Calculated with PET-OMAD-S in UPET, the elastic constant C13, elastic constant C44 and Grüneisen parameter of 14 crystals of two elements are collected in the table below.

```
crystal,structure,C13 (GPa),C44 (GPa),Grüneisen parameter at 300 K
MgTe,wurtzite,25.07,10,0.098
Si5Sn,I-4m2,57.01,46,0.316
CdS,P6_3mc,43.94,14,0.326
SiGe,P-6m2,34.11,40,0.407
Si5C,P3m1,64.97,52,0.487
InF3,R-3c,18.93,34,0.640
AlCl3,R-3c,28.60,41,1.163
Ti2O3,R-3c,184.81,55,1.340
MoP,WC type,185.65,161,1.621
BaS3,P-42_1m,23.21,26,1.642
ZrOs2,P6_3/mmc,201.50,63,1.982
AgIr3,P4/mmm,175.00,113,2.053
PdSb,NiAs type,90.37,41,2.084
AlAg,R-3m,71.26,34,2.094
```

Of all entries, MoP has the highest elastic constant C44, at 161 GPa, and MgTe the lowest, at 10 GPa. Where the elastic constant C44 is higher, the elastic constant C13 tends to be higher too. Compared with AlAg, AlCl3 has the higher elastic constant C44 (41 GPa against 34 GPa), yet its elastic constant C13, at 28.60 GPa against 71.26 GPa, is lower.